**Crystals that contain oxygen: net spin moment per atom and band gap on the k-point mesh**

The following values of net spin moment per atom and band gap on the k-point mesh were calculated for 19 crystals that contain oxygen with r2SCAN, using VASP. All structures were relaxed with PBE+U before these calculations. Gaps under 0.1 eV are given as zero.

```
crystal        structure  net moment per atom (μB)  gap on the k-point mesh (eV)
RbSrVO4       P2_12_12_1                      0.00                          3.94
MnTlBO3         P6_3/mmc                      0.00                          2.60
CrBeCoO4            Pnma                      0.43                          1.91
Rb3V2FeO8          P-3m1                      0.36                          1.80
CdCoC2O6             R-3                      0.30                          1.62
FeNiAs2O8             Pc                      0.17                          1.36
Na2CoGe2O6          Fdd2                      0.27                          1.31
MgNi4O5           P4/mmm                      0.20                          0.91
Cs2Li3CoO4          Ibam                      0.00                          0.83
FeCuGe2O6           C222                      0.50                          0.66
NaLiV4O10             Pm                      0.12                          0.54
Ca6VCo3O12            C2                      0.09                          0.40
Na5TlFeO4             Cc                      0.00                          0.36
RbVMn2O7            P2/c                      0.55                          0.11
RbFe2P6O18           P-1                      0.02                          0.00
Ba3NiIrO6           R-3c                      0.09                          0.00
Ni3Ag5Sb2O10         P-1                      0.13                          0.00
Sr3FeRuO7           I4mm                      0.00                          0.00
Sr5V2CrO10            Cm                      0.00                          0.00
```

The band gap on the k-point mesh and the net spin moment per atom show no clear relation in this table.